**Minimum direct gap, effective electron mass, mean nearest-neighbour distance and effective hole mass for a set of crystals of space group I4/mmm**

For 7 crystals of space group I4/mmm, the table gives the minimum direct gap, effective electron mass, mean nearest-neighbour distance and effective hole mass as obtained from LDA calculations carried out with CP2K 2026.2.

```
crystal	minimum direct gap (eV)	electron mass (mₑ)	mean nearest-neighbour distance (Å)	hole mass (mₑ)
Bi2SeO2	1.37	0.147	2.501	0.43
Mg2ZnO3	3.44	0.290	2.097	0.80
Mg4ZnO5	3.72	0.337	2.093	0.80
Ca5S4O	1.97	0.407	2.600	0.49
Al2GaN3	3.44	0.466	2.007	0.71
SnF4	3.27	0.511	1.932	2.99
NaBrF	0.78	0.599	2.263	1.04
```

On the whole, the effective hole mass is larger where the effective electron mass is larger. An exception is found in Ca5S4O and Mg2ZnO3, where the crystal with the larger effective electron mass, Ca5S4O (0.407 mₑ against 0.290 mₑ), has the smaller effective hole mass, 0.49 mₑ against 0.80 mₑ. Of the crystals listed, NaBrF has the largest effective electron mass, 0.599 mₑ, and Bi2SeO2 the smallest, 0.147 mₑ. The 4 crystals that contain oxygen have a mean effective electron mass of 0.295 mₑ, compared with 0.525 mₑ for the rest.